For 13 films with (11-20) faces, the ionisation energy and band gap given below were obtained from PBE0@PBE calculations carried out in GPAW 26.7.0. All values refer to crystal structures that had been relaxed with PBE in an earlier step.

```
crystal           crystal structure                    film  ionisation energy (eV)  band gap (eV)
SiC3(11-20)                     R3m                   5.7 Å                    5.93          1.915
GaP(11-20)                     R-3m                   5.8 Å                    5.68          1.371
Sr2ClF3(11-20)                  R3m                   4.2 Å                    8.32          7.252
MgZnCdTe3(11-20)               P3m1                   6.8 Å                    6.30          3.246
ZnSiN2(11-20)                  P3m1                   4.6 Å                    6.97          3.236
AlInAs2(11-20)                  R3m                   4.2 Å                    6.14          3.099
AlN(11-20)                        –  8 Å, Al at the surface                    6.95          4.644
Cd2TeSe(11-20)                 P3m1                   4.5 Å                    6.63          3.594
TaGaC2(11-20)                   R3m                   6.9 Å                    4.98          2.039
SiSnC2(11-20)                  P3m1                   6.7 Å                    5.85          2.137
NaBiF4(11-20)                  R-3m                   8.2 Å                    8.23          6.579
LiTaO3(11-20)                   R3c                   5.2 Å                    7.90          6.310
AlAs(11-20)                wurtzite                  12.1 Å                    6.15          2.885
```

No crystal in the table exceeds the ionisation energy of Sr2ClF3(11-20) (8.32 eV), and none falls below that of TaGaC2(11-20) (4.98 eV). A higher ionisation energy is, for most entries, accompanied by a larger band gap. The trend does not hold for ZnSiN2(11-20) and Cd2TeSe(11-20). Although the ionisation energy of ZnSiN2(11-20), 6.97 eV, is higher than that of Cd2TeSe(11-20), 6.63 eV, the band gap of ZnSiN2(11-20) (3.236 eV) is smaller than that of Cd2TeSe(11-20) (3.594 eV). For the crystals that contain carbon, 3 in number, the ionisation energy averages 5.59 eV. The others average 6.93 eV.